# Table of elastic constant C12, shear modulus and maximum zone-centre phonon frequency without LO shift for crystals of space group R3m

I ran MACE-MPA-0 calculations in MACE 0.3.16 for 11 crystals of space group R3m, and the table collects the resulting elastic constant C12, shear modulus and maximum zone-centre phonon frequency without LO shift.

\begin{tabular}{lrrr}
\hline
crystal & C12 (GPa) & shear modulus (GPa) & max. phonon at Γ, no LO shift (cm⁻¹) \\
\hline
HfTiWC & 115.7 & 52 & 456.40 \\
Ga4BSb2As3 & 41.0 & 31 & 449.13 \\
Al2In3P5 & 57.0 & 35 & 429.51 \\
GaInP2 & 46.8 & 34 & 341.24 \\
TaNb2Co8Mo & 176.1 & 79 & 319.15 \\
CaSiGe & 39.9 & 41 & 285.61 \\
V2MnCoAs2 & 150.2 & 50 & 261.37 \\
Al4Ag3 & 62.7 & 27 & 257.64 \\
GaInAs2 & 36.6 & 23 & 238.14 \\
ZrGe5Sn4 & 36.6 & 9 & 233.52 \\
Ga2In3Sb4As & 30.4 & 20 & 222.97 \\
\hline
\end{tabular}

If you compare elastic constants C12 and shear moduli, the crystals with the higher elastic constants C12 mostly also have the higher shear moduli. The trend does not hold everywhere. Al4Ag3 has a higher elastic constant C12 than CaSiGe (62.7 GPa vs. 39.9 GPa), and still its shear modulus (27 GPa) is lower than that of CaSiGe (41 GPa). At the top end of the shear modulus column sits TaNb2Co8Mo with 79 GPa. At the bottom end sits ZrGe5Sn4 with 9 GPa.